Crystals that contain gallium: formation energy, Young's modulus and basal-plane lattice thermal conductivity at 300 K

We report calculated formation energy, Young's modulus and basal-plane lattice thermal conductivity at 300 K for 8 crystals that contain gallium. Calculations used PBEsol in VASP 6.6.1.

| crystal | structure | formation energy (eV/atom) | Young's modulus (GPa) | basal-plane lattice thermal conductivity at 300 K (W/(m K)) |
|---|---|---|---|---|
| AlGa2N3 | P3m1 | -0.918 | 277.63 | 145.31 |
| GaP | wurtzite | -0.397 | 130.44 | 108.39 |
| Ga3AsP2 | I-4m2 | -0.368 | 123.31 | 40.92 |
| GaAlP2 | I-42d | -0.487 | 123.73 | 40.14 |
| GaAlAs2 | I-42d | -0.372 | 103.37 | 33.47 |
| Ga3SbAs2 | I-4m2 | -0.214 | 91.50 | 21.89 |
| Al2GaIn2Sb5 | R3m | -0.078 | 62.85 | 12.47 |
| Ga5In3Sb8 | I-4m2 | -0.074 | 61.73 | 10.97 |

The Young's modulus of AlGa2N3, 277.63 GPa, is the maximum of the set. The minimum, 61.73 GPa, belongs to Ga5In3Sb8. Crystals with a higher Young's modulus tend to have a higher basal-plane lattice thermal conductivity at 300 K. GaAlP2 deviates from this trend: its Young's modulus (123.73 GPa) exceeds that of Ga3AsP2 (123.31 GPa), yet its basal-plane lattice thermal conductivity at 300 K (40.14 W/(m K)) is lower than that of Ga3AsP2 (40.92 W/(m K)). The Young's modulus averages 72.03 GPa over the 3 entries that contain antimony and 151.70 GPa over all other entries.